For this report I calculated the Poisson's ratio and Young's modulus of 19 crystals that contain aluminium, using PBEsol in the unnamed code, and the results are gathered in the table below.

```
crystal     structure  Poisson's ratio  Young's modulus (GPa)
Sc2AlGaN4         I-4             0.35                    151
AlInPt6        P4/mmm             0.34                    222
AlCuPt2        I4/mmm             0.33                    219
Lu2ScAlO6        C2/m             0.33                    191
AlCoCuRu         P4mm             0.32                    221
Y2ScAlO6         C2/m             0.31                    202
AlCuRu2       Heusler             0.31                    266
AlP         NiAs type             0.30                    130
Li3AlGa2O6         Cm             0.30                    106
AlIn6Sb7           R3             0.30                     53
Ti3Al2Mo        P-3m1             0.29                    181
Al3Ni2Rh       P4/mmm             0.29                    232
Al4PN3           P3m1             0.29                    191
Al3RhIr2       P4/mmm             0.28                    304
Al4AsP3           R3m             0.27                    112
TiAlCoRu        F-43m             0.26                    316
Al4CuW         I4/mmm             0.24                    182
Al4CuMo        I4/mmm             0.23                    177
Sc2AlN3        I4/mmm             0.19                    398
```

Of the crystals in the table, Sc2AlGaN4 has the highest Poisson's ratio (0.35) and Sc2AlN3 has the lowest Poisson's ratio (0.19). In this table there is no clear relationship between the Poisson's ratio and the Young's modulus.